Crystals of space group Pm: maximum zone-centre phonon frequency without LO shift, minimum direct gap, effective hole mass and minimum optical phonon frequency

This record gives calculated maximum zone-centre phonon frequency without LO shift, minimum direct gap, effective hole mass and minimum optical phonon frequency for 7 crystals of space group Pm. The calculations were run in CP2K with LDA.

```
crystal     max. phonon at Γ, no LO shift (cm⁻¹)  minimum direct gap (eV)  hole mass (mₑ)  min. optical phonon at Γ (cm⁻¹)
Al4TeSeS2                                  470.0                      1.6             0.7                             55.0
Ga4TeSeS2                                  371.9                      1.5             0.5                             47.5
Zn4Te3Se                                   218.0                      0.8             0.2                             36.9
GeSnS2                                     273.6                      0.6             0.2                             38.1
Al2Ga2SbP3                                 440.7                      0.6             0.3                             64.3
ZnCd3Se4                                   218.3                      0.5             0.2                             32.0
AlGa2InSb4                                 316.1                      0.3             0.1                             42.0
```

The upper end of the effective hole mass range was 0.7 mₑ, for Al4TeSeS2. The lower end was 0.1 mₑ, for AlGa2InSb4. In most cases, the crystals with the larger effective hole mass also showed the larger minimum direct gap. Al2Ga2SbP3 and Zn4Te3Se went against this trend. Al2Ga2SbP3 had the larger effective hole mass of the two (0.3 mₑ against 0.2 mₑ), yet its minimum direct gap was smaller: 0.6 eV against 0.8 eV. The 3 crystals that contain sulfur had a mean effective hole mass of 0.5 mₑ, the others one of 0.2 mₑ.